**Results for crystals of space group P-3m1 that contain boron: volume per atom and density**

Listed below are the volume per atom and density of 13 crystals of space group P-3m1 that contain boron, as calculated with PBE in VASP. No calculation is involved in the mean atomic mass. It is fixed by the formula.

| crystal | volume per atom (Å³) | mean atomic mass (u) | density (g/cm³) |
|---|---|---|---|
| Sr2BN | 22.0 | 50 | 3.8 |
| Zr4B | 20.7 | 75 | 6.0 |
| InB2As3 | 19.1 | 60 | 5.2 |
| CaB | 18.8 | 25 | 2.2 |
| B6I | 18.6 | 27 | 2.4 |
| Hf2TiB2 | 15.2 | 85 | 9.3 |
| Ag2B3 | 11.8 | 50 | 7.0 |
| Hf2B5 | 11.1 | 59 | 8.8 |
| B5As2 | 10.7 | 29 | 4.5 |
| Ta2B2O | 10.7 | 80 | 12.5 |
| Zr2BN3 | 10.1 | 39 | 6.4 |
| MgHfMo4B12 | 9.0 | 40 | 7.3 |
| B3N2 | 7.6 | 12 | 2.6 |

On the whole, a higher mean atomic mass tends to come with a higher density. This does not hold for InB2As3 and MgHfMo4B12. The mean atomic mass of InB2As3 is higher (60 u against 40 u), but its density of 5.2 g/cm³ is lower than the 7.3 g/cm³ of MgHfMo4B12. For InB2As3 the atoms are heavier than for MgHfMo4B12, yet the density is lower. The volume per atom explains this: 19.1 Å³ for InB2As3 against 9.0 Å³ for MgHfMo4B12. Density is mass over volume per atom, so the larger volume wins.